Here you will find calculated values of the density, formation energy and volume per atom for 13 crystals of space group R-3m. The calculations were done with PW91 in SIESTA.

| crystal | density (g/cm³) | formation energy (eV/atom) | volume per atom (Å³) |
|---|---|---|---|
| KBiTe2 | 5.521 | -0.68 | 37.84 |
| LiBiTe2 | 6.528 | -0.56 | 29.96 |
| Hg2SeS | 9.172 | -0.22 | 23.18 |
| Hf4WSi5 | 9.290 | -0.37 | 18.56 |
| TiRu | 8.158 | -0.35 | 15.16 |
| YInN2 | 6.888 | -0.95 | 13.97 |
| YGaN2 | 6.284 | -0.99 | 12.33 |
| CuRhO2 | 6.827 | -0.67 | 12.07 |
| YAlN2 | 5.125 | -1.51 | 11.66 |
| HfNbN2 | 10.941 | -1.62 | 11.36 |
| ZrWN2 | 11.248 | -1.07 | 11.19 |
| ZrTiO4 | 5.437 | -3.27 | 10.34 |
| TiNbN2 | 6.819 | -1.64 | 10.28 |

The highest formation energy in the table belongs to Hg2SeS, at -0.22 eV/atom. The lowest belongs to ZrTiO4, at -3.27 eV/atom. As a general tendency, the volume per atom is larger where the formation energy is higher. Compare TiRu with KBiTe2. Although TiRu has the higher formation energy (-0.35 eV/atom, against -0.68 eV/atom for KBiTe2), its volume per atom of 15.16 Å³ is smaller than the 37.84 Å³ of KBiTe2. Likewise, CuRhO2 has a higher formation energy than YInN2 (-0.67 eV/atom and -0.95 eV/atom), yet the volume per atom of CuRhO2 (12.07 Å³) is smaller than the volume per atom of YInN2 (13.97 Å³). With a formation energy of -0.68 eV/atom for KBiTe2 and -0.67 eV/atom for CuRhO2, the two are close in this respect. Their volume per atom, however, differs clearly, at 37.84 Å³ against 12.07 Å³. For the 3 crystals in the table that contain titanium, the formation energy averages -1.75 eV/atom, while the remaining crystals average -0.86 eV/atom. The series YAlN2 -1.51 eV/atom, YGaN2 -0.99 eV/atom, YInN2 -0.95 eV/atom replaces one element by the next heavier member of its group each time. The formation energy increases at each step.